Using SIESTA with LDA, we calculated the net spin moment per atom and mean nearest-neighbour distance of 9 sheets that contain selenium. The table summarizes the values.

```
crystal	form	net moment per atom (μB)	mean nearest-neighbour distance (Å)
NbCrSe4	single layer	0.4	2.50
YMoSe3	2 layers	0.2	2.53
HfVSe4	single layer	0.2	2.54
NiSe	single layer	0.3	2.35
IrMoSe4	single layer	0.1	2.53
V2TeSeS2	single layer	0.2	2.40
FeBi2Se4	single layer	0.6	2.74
Cr2TeSe2	turned 180°, Te over Cr	1.2	2.54
CrCoTeSe	single layer	0.4	2.38
```

The net spin moment per atom does not follow the mean nearest-neighbour distance in any clear way across this set.